For 9 point defects in crystals that contain cadmium, we calculated distance to the site's neighbours, change in volume per atom and maximum gap near the Fermi level with PBEsol as implemented in VASP, and the results are collected below.

| crystal | crystal structure | defect | mean distance to neighbours (Å) | change in volume (%) | max. gap near the Fermi level (eV) |
|---|---|---|---|---|---|
| CdSe | wurtzite | 25% Be | 2.390 | −10.34 | 0.79 |
| ZnCdTe2 | P3m1 | 25% As | 2.522 | −6.67 | 0.43 |
| Cd2SeS | R3m | 25% As, −3% biaxial strain in the (0001) plane | 2.545 | 1.08 | 0.29 |
| Zn2Cd2TeSe3 | P3m1 | 12.5% Al | 2.508 | −0.11 | 0.43 |
| CdPb3Te4 | R-3m | Sb-doped, cell of 32 atoms | 3.079 | 0.69 | 0.33 |
| CdTe | wurtzite | 12.5% Mn, +1.6% biaxial strain in the (0001) plane | 2.721 | −1.10 | 0.55 |
| Mg2Zn2CdO5 | Cm | 25% Y | 2.139 | 5.13 | 1.08 |
| CdHgPI | Pmm2 | 12.5% Al | 2.334 | −0.36 | 0.89 |
| Mg2Cd2Te3Se | Cm | 25% In | 2.887 | 2.06 | 0.66 |

Looking at the distance to the site's neighbours, Sb-doped CdPb3Te4 sits at the top with 3.079 Å, while Mg2Zn2CdO5 with 25% Y is at the bottom with 2.139 Å. There is a clear tendency in the table for a larger maximum gap near the Fermi level to come with a smaller distance to the site's neighbours. The tendency does not hold for Mg2Cd2Te3Se with 25% In and ZnCdTe2 with 25% As. The maximum gap near the Fermi level is 0.66 eV for Mg2Cd2Te3Se with 25% In and 0.43 eV for ZnCdTe2 with 25% As, while the distance to the site's neighbours is 2.887 Å and 2.522 Å respectively, so the distance to the site's neighbours of Mg2Cd2Te3Se with 25% In is larger. If we split the table, the 5 crystals that contain tellurium average 2.743 Å in distance to the site's neighbours, the remaining ones 2.352 Å.